Table of mean nearest-neighbour distance, formation energy and density for crystals that contain hafnium

Here you find 14 crystals that contain hafnium. For each of them, the mean nearest-neighbour distance, formation energy and density were calculated with PBEsol in VASP, and the table shows the results.

| crystal | mean nearest-neighbour distance (Å) | formation energy (eV/atom) | density (g/cm³) |
|---|---|---|---|
| HfAlAu2 (Heusler) | 2.83 | −0.553 | 14.286 |
| HfAuGe (I4/mmm) | 2.68 | −0.505 | 13.979 |
| HfTaNbC3 (I4mm) | 2.23 | −0.789 | 11.912 |
| ZrHf2N2 (R3m) | 2.25 | −1.632 | 11.493 |
| HfB (rock salt) | 2.40 | −0.431 | 11.434 |
| HfTa2Nb3C6 (Cm) | 2.22 | −0.731 | 11.045 |
| HfTiNbN3 (Cmmm) | 2.17 | −1.707 | 9.567 |
| HfAg2PbO4 (P-6m2) | 2.15 | −1.240 | 8.496 |
| ZrHfO4 (P2_1/c) | 2.08 | −3.562 | 7.369 |
| Zr3HfO8 (P-43m) | 2.08 | −3.564 | 7.337 |
| Ba3Zr2HfO9 (Cmmm) | 2.26 | −3.427 | 6.956 |
| ZrHfNbGeO8 (Pm) | 1.98 | −2.796 | 6.944 |
| HfSi2SnO8 (Immm) | 1.84 | −2.609 | 6.638 |
| ZrHfTi2S8 (Pm) | 2.46 | −1.407 | 4.732 |

Of all crystals in the table, HfAlAu2 has the largest mean nearest-neighbour distance (2.83 Å), and HfSi2SnO8 has the smallest mean nearest-neighbour distance (1.84 Å). In most cases, the crystals whose formation energy is higher are also those whose mean nearest-neighbour distance is larger. Not every pair fits. Take HfAg2PbO4 (formation energy −1.240 eV/atom, mean nearest-neighbour distance 2.15 Å) and Ba3Zr2HfO9 (formation energy −3.427 eV/atom, mean nearest-neighbour distance 2.26 Å): HfAg2PbO4 has the higher formation energy, yet its mean nearest-neighbour distance is smaller.